# The minimum direct gap, electron affinity, mean nearest-neighbour distance and ionisation energy of sheets that contain oxygen

Below are the minimum direct gap, electron affinity, mean nearest-neighbour distance and ionisation energy of 6 sheets that contain oxygen. None of these numbers comes from experiment. They were all calculated in CP2K at the PBE+D3 level.

| crystal | form | minimum direct gap (eV) | electron affinity (eV) | mean nearest-neighbour distance (Å) | ionisation energy (eV) |
|---|---|---|---|---|---|
| AlClO | 3 layers | 6.00 | 2.175 | 2.01 | 7.85 |
| PbO | single layer | 2.80 | 2.100 | 2.28 | 4.65 |
| ZnSn2O3 | single layer | 2.41 | 2.728 | 2.12 | 5.10 |
| SnO | 2 layers | 2.25 | 3.371 | 2.27 | 4.54 |
| Ge2CO2 | 2 layers | 1.55 | 6.049 | 1.85 | 7.60 |
| Bi2S2O | 2 layers | 0.74 | 4.478 | 2.53 | 5.19 |

Which crystal has the largest minimum direct gap? It is AlClO, at 6.00 eV. The smallest belongs to Bi2S2O, at 0.74 eV. The minimum direct gap and the electron affinity tend to move in opposite directions in this table. A crystal with a larger minimum direct gap will most often have a smaller electron affinity. A few may break the pattern. Here is a case that breaks the rule. AlClO has a minimum direct gap of 6.00 eV, PbO one of 2.80 eV. So the minimum direct gap is larger for AlClO. Its electron affinity is 2.175 eV, though, and that is larger than 2.100 eV for PbO.